In this experiment 17 nitrogen-doped crystals were calculated with SevenNet-0 in SevenNet, and their distance to the site's neighbours, change in volume per atom and substitution energy are set out below.

| crystal | crystal structure | defect | mean distance to neighbours (Å) | change in volume (%) | substitution energy (eV) |
|---|---|---|---|---|---|
| TiO2 | Pbcn | N-doped, cell of 24 atoms | 1.948 | 0.992 | 4.383 |
| Zn2Al3GaO8 | R-3m | N-doped, cell of 28 atoms | 1.971 | 0.925 | 5.034 |
| NbAlO4 | Cmmm | N-doped, cell of 24 atoms | 1.976 | 0.769 | 4.436 |
| SrTiO3 | I4/mcm | N-doped, cell of 40 atoms | 1.897 | 0.635 | 4.581 |
| Zr2TiGeO8 | Pmmm | N-doped, cell of 36 atoms | 2.077 | 0.623 | 4.535 |
| LaO | rock salt | N-doped, cell of 32 atoms | 2.504 | 0.619 | 2.526 |
| TaAlO4 | C2/m | N-doped, cell of 36 atoms | 1.970 | 0.582 | 4.766 |
| TiSi3O8 | Immm | N-doped, cell of 36 atoms | 1.838 | 0.562 | 4.750 |
| Ta2O5 | Cmmm | N-doped, cell of 28 atoms | 1.895 | 0.524 | 4.479 |
| ZrTi3O8 | C222 | N-doped, cell of 36 atoms | 2.000 | 0.347 | 4.396 |
| ZnO | wurtzite | N-doped, cell of 36 atoms | 1.965 | 0.310 | 4.216 |
| SrCuO2 | P4/mmm | N-doped, cell of 32 atoms | 1.884 | 0.151 | 3.940 |
| HfC | I4/mmm | N-doped, +0.5% biaxial strain in the (001) plane, cell of 32 atoms | 2.325 | -0.215 | -2.068 |
| VSi3C4 | P3m1 | N-doped, cell of 32 atoms | 1.905 | -0.554 | -1.541 |
| Cu2O | P4_2/nnm | N-doped, +0.8% biaxial strain in the (001) plane, cell of 24 atoms | 1.826 | -0.605 | 2.273 |
| SiC | Pmm2 | N-doped, +2.4% biaxial strain in the (010) plane, cell of 32 atoms | 1.726 | -0.728 | 1.204 |
| HgS | zinc blende | N-doped, cell of 32 atoms | 2.205 | -2.879 | 3.242 |

Sorting the table by change in volume per atom shows the substitution energy increasing for the most part. An exception is N-doped TiO2: its change in volume per atom is larger than that of N-doped TaAlO4 (0.992 % against 0.582 %), yet its substitution energy is lower (4.383 eV against 4.766 eV). The 13 crystals that contain oxygen have a mean change in volume per atom of 0.495 %, the remainder one of -1.094 %. No crystal in the table exceeds N-doped TiO2 in change in volume per atom (0.992 %), and none falls below N-doped HgS (-2.879 %). The defects are neutral, and their energies refer to atoms exchanged with the pure elements.